# Crystals that contain germanium, effective electron mass, density and volume per atom from calculation

We report calculated effective electron mass, density and volume per atom for 6 crystals that contain germanium. Calculations used PBE+U in SIESTA 5.4.2.

| crystal | electron mass (mₑ) | density (g/cm³) | volume per atom (Å³) |
|---|---|---|---|
| Si2GeSnO8 (Immm) | 0.26 | 5.326 | 9.756 |
| TiGeO3 (cubic perovskite) | 0.28 | 4.723 | 11.849 |
| GeCO4 (F-43m) | 0.52 | 2.624 | 15.675 |
| SiGeO4 (F-43m) | 0.52 | 2.314 | 19.697 |
| ZrGeO4 (I-4m2) | 0.63 | 4.816 | 13.094 |
| TiGe2O6 (C2) | 1.08 | 3.474 | 15.355 |

The density of Si2GeSnO8, 5.326 g/cm³, is the maximum of the set. The minimum, 2.314 g/cm³, belongs to SiGeO4. The data show a general trend of volume per atom falling with increasing density.

Compared with TiGeO3, ZrGeO4 has a higher density (4.816 g/cm³ against 4.723 g/cm³), while its volume per atom is larger (13.094 Å³ against 11.849 Å³). Densities are obtained as mean atomic mass over volume per atom. A factor of 1.6605 converts u/Å³ into g/cm³.